# Calculated density of states near the Fermi level, work function, surface energy and mean nearest-neighbour distance for films that contain cobalt

We calculate the density of states near the Fermi level, work function, surface energy and mean nearest-neighbour distance of 14 films that contain cobalt with PBE in GPAW and collect the values in the table below.

| crystal | crystal structure | film | DOS within 0.2 eV of the Fermi level (states/eV per atom) | work function (eV) | surface energy (J/m²) | mean nearest-neighbour distance (Å) |
|---|---|---|---|---|---|---|
| GaCo2Sn(110) | P4/mmm | 6.4 Å | 0.897 | 4.5 | 0.889 | 2.541 |
| TaCo3(111) | Cu3Au type | 6.3 Å | 1.795 | 4.9 | 2.766 | 2.525 |
| Co2Ir(001) | C2/c | 4.2 Å | 1.199 | 5.1 | 2.133 | 2.490 |
| Co2Cu(110) | I4/mmm | 5.4 Å | 0.923 | 4.7 | 2.070 | 2.424 |
| FeCo(100) | C2/m | 12.7 Å | 0.935 | 4.0 | 2.537 | 2.419 |
| MnFe2Co(110) | P4mm | 6.0 Å | 1.354 | 4.7 | 2.567 | 2.415 |
| LiCoAs(100) | P4/nmm | 7.5 Å | 0.581 | 4.1 | 1.077 | 2.412 |
| Ta2Co(101) | I4/mcm | 3.9 Å | 1.305 | 4.1 | 2.768 | 2.389 |
| Ga3Co(100) | P4_2/mnm | 9.4 Å | 0.553 | 4.4 | 1.451 | 2.383 |
| TiVCo2Si2(010) | P2_1/m | 7.3 Å | 1.187 | 4.5 | 2.768 | 2.329 |
| Co2NiSi6(100) | Immm | 5.7 Å | 0.497 | 4.9 | 1.617 | 2.313 |
| CoSi2(111) | fluorite | 6.2 Å | 0.573 | 5.1 | 1.375 | 2.304 |
| CoNiSiGe(010) | Pmc2_1 | 17.7 Å | 0.377 | 4.3 | 1.895 | 2.297 |
| BeCo(110) | CsCl type | 9.2 Å | 1.059 | 4.9 | 2.728 | 2.230 |

TaCo3(111) and TiVCo2Si2(010) have nearly the same surface energy (2.766 J/m² and 2.768 J/m²) but clearly different densities of states near the Fermi level (1.795 states/eV per atom and 1.187 states/eV per atom). In most pairs of crystals, the one with the higher surface energy also has the higher density of states near the Fermi level. CoNiSiGe(010) breaks the pattern relative to GaCo2Sn(110). Its surface energy is higher (1.895 J/m² against 0.889 J/m²), and still its density of states near the Fermi level is lower (0.377 states/eV per atom against 0.897 states/eV per atom).